For 8 films that contain platinum, we calculated the density of states near the Fermi level and surface energy with PBEsol, using the unnamed plane-wave code. The results are collected in the table below.

```
crystal            crystal structure    film  DOS within 0.2 eV of the Fermi level (states/eV per atom)  surface energy (J/m²)
NbPt8(001)                    I4/mmm   7.8 Å                                                      1.062                   2.51
VNiPt(110)                      Pmmm   6.4 Å                                                      0.812                   2.33
InPt3(311)                Cu3Au type   4.8 Å                                                      1.046                   1.82
AuPt(11-20)                  WC type   7.0 Å                                                      0.748                   1.69
Al6Ni2CuPt(11-20)               P3m1   8.2 Å                                                      0.394                   1.63
ZrPtGe2(010)                  Pmn2_1  12.4 Å                                                      0.426                   1.31
PtTeSe(010)                       Cm   7.8 Å                                                      0.558                   0.93
AgPtBi2(10-10)                 P-3m1  11.5 Å                                                      0.421                   0.70
```

The highest density of states near the Fermi level in the table belongs to NbPt8(001) (1.062 states/eV per atom), and the lowest to Al6Ni2CuPt(11-20) (0.394 states/eV per atom). A higher density of states near the Fermi level is mostly accompanied by a higher surface energy in this set, though not in every case. An example that departs from the trend is PtTeSe(010). Its density of states near the Fermi level of 0.558 states/eV per atom lies above the 0.394 states/eV per atom of Al6Ni2CuPt(11-20), yet its surface energy is lower: 0.93 J/m² against 1.63 J/m².